**Crystals that contain nickel and their calculated Young's modulus, elastic constant C44, volume per atom and Debye temperature**

For each of 8 crystals that contain nickel, the workflow calculated the Young's modulus, elastic constant C44, volume per atom and Debye temperature with SevenNet-0, using SevenNet. The results are collected in the following table.

| crystal | structure | Young's modulus (GPa) | C44 (GPa) | volume per atom (Å³) | elastic Debye temperature (K) |
|---|---|---|---|---|---|
| BaZrNi2Sb2 | R3m | 58.4 | 20.65 | 24.8 | 209.0 |
| NiAs2 | Pa-3 | 65.6 | 23.36 | 16.2 | 241.3 |
| Co4NiGe | P-6m2 | 147.3 | 27.01 | 11.3 | 365.7 |
| Fe2CoNi | R-3m | 137.2 | 37.94 | 11.3 | 365.5 |
| Al6Co2NiRu3 | P-3m1 | 144.2 | 44.78 | 12.7 | 393.9 |
| TiNi3 | Cu3Au type | 161.9 | 70.04 | 11.7 | 403.6 |
| Fe2Co3Ni2Pt7 | P4mm | 168.0 | 73.84 | 13.5 | 280.2 |
| MnFe3Ni12 | P4/mmm | 154.0 | 76.84 | 11.1 | 384.6 |

The two properties tend to move together: where the Young's modulus is higher, the elastic constant C44 is usually higher too. A counterexample appears with Co4NiGe and Fe2CoNi: with 147.3 GPa against 137.2 GPa, Co4NiGe has the higher Young's modulus, and still its elastic constant C44 is lower, at 27.01 GPa compared with 37.94 GPa. Looking at the elastic constant C44 column, MnFe3Ni12 stands at the top with 76.84 GPa, whereas BaZrNi2Sb2, at 20.65 GPa, has the lowest elastic constant C44 of the table. For the 3 entries that contain iron, the elastic constant C44 averages 62.87 GPa, compared with 37.17 GPa for all other entries.